Below are surface energy, net spin moment per atom and density of states near the Fermi level for 12 films with (10-10) faces that contain cobalt. All numbers come from our own PBEsol calculations in VASP.

```
crystal             crystal structure    film  surface energy (J/m²)  net moment per atom (μB)  DOS within 0.2 eV of the Fermi level (states/eV per atom)
TiCoGe(10-10)                   P-62m  21.1 Å                    2.7                     0.049                                                        0.8
Al6Co2NiRu3(10-10)              P-3m1  10.7 Å                    2.9                     0.060                                                        0.6
CoPdSn2(10-10)                  P-3m1   3.4 Å                    1.3                     0.268                                                        1.2
MnCoS2(10-10)                   P-3m1   5.7 Å                    0.6                     0.341                                                        0.7
Al2Co3Cu3(10-10)                 R-3m   5.8 Å                    2.3                     0.418                                                        0.9
CoCu(10-10)                     P-3m1   6.5 Å                    2.2                     0.833                                                        0.8
CoAg(10-10)                      R-3m   5.4 Å                    1.4                     0.875                                                        1.2
MgCo2(10-10)                 P6_3/mmc   8.2 Å                    1.8                     0.939                                                        1.0
Co3Ni2Ir(10-10)                 P-3m1   8.8 Å                    2.6                     1.107                                                        1.3
CoPd(10-10)                      R-3m   4.6 Å                    2.0                     1.146                                                        1.3
CoNi(10-10)                      R-3m   5.6 Å                    2.8                     1.240                                                        1.4
CoRh(10-10)                      R-3m   3.8 Å                    2.6                     1.298                                                        1.6
```

The surface energy does not follow the density of states near the Fermi level in any clear way here. For the surface energy, Al6Co2NiRu3(10-10) leads the table with 2.9 J/m², and MnCoS2(10-10) comes last with 0.6 J/m².